Calculated formation energy and shear modulus across crystals that contain selenium

For 17 crystals that contain selenium, the formation energy and shear modulus listed here were calculated with MACE-MPA-0, using MACE 0.3.16.

\begin{tabular}{lrrr}
\hline
crystal & structure & formation energy (eV/atom) & shear modulus (GPa) \\
\hline
RbYb2TlSe2S2 & R3m & -1.22 & 7.12 \\
CaY2Se4 & spinel & -1.89 & 7.70 \\
TlCuSe2 & P-4m2 & -0.24 & 11.03 \\
In2CdTe2Se2 & Ama2 & -0.49 & 12.27 \\
Cd8Te3Se2S3 & Pm & -0.56 & 13.94 \\
AlGaIn2Se6 & R3 & -0.51 & 14.39 \\
Mg3Cd3Se5S & P31m & -0.96 & 15.50 \\
Mg4TeSe3 & P-43m & -1.16 & 17.37 \\
LaTlSeS & R3m & -1.50 & 18.32 \\
AgTe2Se & I4/mmm & -0.05 & 19.71 \\
SnPb4Te2Se3 & R3m & -0.48 & 20.88 \\
Mg3B2Se6 & Pnnm & -0.70 & 21.16 \\
MgSnSe2 & P4/mmm & -0.76 & 21.88 \\
AlGaCu2Te2Se2 & C2 & -0.43 & 22.73 \\
Zn6Te2SeS3 & Pmm2 & -0.64 & 22.82 \\
Pb2SeS & P4/mmm & -0.55 & 22.85 \\
Zn8Se3S5 & P3m1 & -0.77 & 29.12 \\
\hline
\end{tabular}

At the top of the range in formation energy stands AgTe2Se with -0.05 eV/atom, while CaY2Se4, with -1.89 eV/atom, sits at the bottom. Judging from this table, the shear modulus says little about the formation energy.